### Results for crystals that contain indium: band gaps

Here we turn to 12 crystals that contain indium. Their band gaps, as listed in the table, come from calculations with PW91 performed in FLEUR MaX-R8.1. For the structures themselves, a prior relaxation with PBEsol was used. Unlike the other columns, the mean atomic mass requires no calculation, since it is fixed by the formula.

\begin{tabular}{lrr}
\hline
crystal & mean atomic mass (u) & band gap (eV) \\
\hline
In3Au2Pd (P3m1) & 140.80 & 0.000 \\
SrLiIn3P4 (P-43m) & 62.55 & 0.451 \\
GaInAsP (P3m1) & 72.61 & 0.000 \\
AlGa2InO6 (R3) & 37.72 & 2.696 \\
SrLiAlIn2P4 (P-42m) & 52.79 & 0.687 \\
Ga2InP3 (P3m1) & 57.86 & 0.962 \\
In2Cu (Cmmm) & 97.73 & 0.000 \\
AlIn2As3 (I-4m2) & 80.23 & 0.294 \\
InAs (rock salt) & 94.87 & 0.000 \\
In2SeS (Pmn2\_1) & 85.17 & 0.643 \\
ScGa2InN4 (P3m1) & 44.41 & 1.177 \\
InPt3 (Cu3Au type) & 175.01 & 0.000 \\
\hline
\end{tabular}

Averaged over the 4 crystals that contain gallium, the band gap is 1.209 eV, whereas the others average 0.259 eV. Where the mean atomic mass is higher, the band gap is usually smaller. Counter to this trend, the mean atomic mass of In2SeS (85.17 u) is higher than that of GaInAsP (72.61 u), and yet the band gap of In2SeS (0.643 eV) is larger than that of GaInAsP (0.000 eV). Calculations with PW91 tend to give band gaps smaller than the measured ones.